### Gap between filled and empty levels and maximum atomic spin moment of point defects in crystals that contain scandium

Below are gap between filled and empty levels and maximum atomic spin moment of 9 point defects in crystals that contain scandium. None of the values is measured. They were computed in SIESTA 5.4.2 with WC. The geometries are r2SCAN-relaxed.

```
crystal    crystal structure                                      defect  gap between filled and empty levels (eV)  max. spin moment of an atom (μB)
ScAsO4              I4_1/amd                As vacancy, cell of 35 atoms                                      0.89                             0.436
ScAl3O6                   R3                                     8.33% N                                      0.58                             0.732
ScTaO4                  P2_1                                     12.5% N                                      0.48                             0.674
La2ScInO6             P2_1/c                  Pb-doped, cell of 40 atoms                                      0.00                             0.225
ScAlO3                   R32                Al vacancy, cell of 39 atoms                                      0.00                             0.573
YSc2In3N6                 Cm  Sc vacancy (site 1 of 2), cell of 23 atoms                                      0.00                             0.390
YScTa2O8                  P2                                     12.5% F                                      0.00                             0.279
Sc2TaNbO8                 P2                  Cd-doped, cell of 24 atoms                                      0.00                             0.139
Sc4AlN5                 I4/m                Sc vacancy, cell of 29 atoms                                      0.00                             0.296
```

ScAl3O6 with 8.33% N has the largest maximum atomic spin moment in the table: 0.732 μB. Cd-doped Sc2TaNbO8 has the smallest: 0.139 μB. Sorting by gap between filled and empty levels roughly sorts by maximum atomic spin moment too. The crystals with a larger gap between filled and empty levels mostly show a larger maximum atomic spin moment. The As vacancy in ScAsO4 goes against this trend. Its gap between filled and empty levels is larger than that of ScTaO4 with 12.5% N, 0.89 eV against 0.48 eV. Yet its maximum atomic spin moment is smaller, 0.436 μB against 0.674 μB. A mean maximum atomic spin moment of 0.534 μB holds for the 3 crystals that contain aluminium. The remaining ones average 0.357 μB.